**Calculated bulk modulus and mean nearest-neighbour distance of crystals of space group C2**

For this exercise, the bulk modulus and mean nearest-neighbour distance of 11 crystals of space group C2 were calculated with PET-OMat-S+D3(BJ), using UPET 0.3.1, and collected in the table below.

```
crystal      bulk modulus (GPa)  mean nearest-neighbour distance (Å)
Al3GaRu2                  176.8                                2.564
TiWBi2O8                  141.0                                1.963
TiWO5                     130.7                                1.877
TaNbBi2                   126.9                                2.850
In5As3P2                   57.3                                2.583
Al3GaBi2Sb2                47.0                                2.690
AlGa3Bi2Sb2                45.7                                2.687
Hg5Te3Se2                  41.9                                2.727
ZnIn4CdSe8                 33.5                                2.569
AlGaCl6                    20.2                                2.338
SeS2                       18.0                                2.129
```

Knowing the bulk modulus of a crystal in this set did not tell us much about its mean nearest-neighbour distance.